Computed distance to the site's neighbours and change in volume per atom for point defects in crystals that contain arsenic

We calculate the distance to the site's neighbours and change in volume per atom of 8 point defects in crystals that contain arsenic with LDA, using CP2K, and collect the values in the table below.

| crystal | crystal structure | defect | mean distance to neighbours (Å) | change in volume (%) |
|---|---|---|---|---|
| In8Sb3As2P3 | Pm | 12.5% Pb | 2.7838 | 2.049 |
| As2Te3 | R-3m | P-doped, cell of 35 atoms | 2.7527 | -1.742 |
| GaAs | zinc blende | Te-doped, cell of 54 atoms | 2.7507 | 2.292 |
| GaInAs2 | R3m | Sn-doped, cell of 28 atoms | 2.6428 | 1.458 |
| GaIn2SbAs2 | P3m1 | Mg-doped, cell of 24 atoms | 2.6018 | 0.467 |
| GaIn2As3 | I-4m2 | 10% Cd | 2.5768 | -0.405 |
| AlGa5As2P4 | P3m1 | Hg-doped, cell of 36 atoms | 2.4934 | 0.861 |
| Ga3AlAs4 | Pmm2 | Ge-doped, cell of 32 atoms | 2.4846 | 1.026 |

Across these crystals, knowing the change in volume per atom tells little about the distance to the site's neighbours. P-doped As2Te3 marks the lower end of the change in volume per atom values with -1.742 %, and Te-doped GaAs the upper end with 2.292 %.